We calculated the minimum direct gap, mean nearest-neighbour distance and effective hole mass of 7 crystals that contain tin. The method was rev-vdW-DF2, and the program was Quantum ESPRESSO.

```
crystal           minimum direct gap (eV)  mean nearest-neighbour distance (Å)  hole mass (mₑ)
Ca3SnI8 (P3m1)                      2.200                                3.148            2.37
SnPb3Br8 (P-6m2)                    2.571                                3.055            1.75
Cd3SnBr8 (P-6m2)                    1.811                                2.878            1.54
Ge3SnCl8 (P-6m2)                    2.243                                2.756            2.35
SnCl2 (Pnma)                        3.304                                2.745            1.42
CdSnS2 (R3m)                        0.902                                2.555            0.85
ZrSnF6 (P2/c)                       4.102                                2.103            1.32
```

Of all crystals listed, Ca3SnI8 has the largest mean nearest-neighbour distance (3.148 Å). ZrSnF6 has the smallest mean nearest-neighbour distance (2.103 Å). Crystals with a larger mean nearest-neighbour distance tend to have a larger effective hole mass. The trend is not strict. SnPb3Br8 and Ge3SnCl8 run against this trend. SnPb3Br8 has the larger mean nearest-neighbour distance (3.055 Å against 2.756 Å). Yet its effective hole mass is smaller, at 1.75 mₑ against 2.35 mₑ.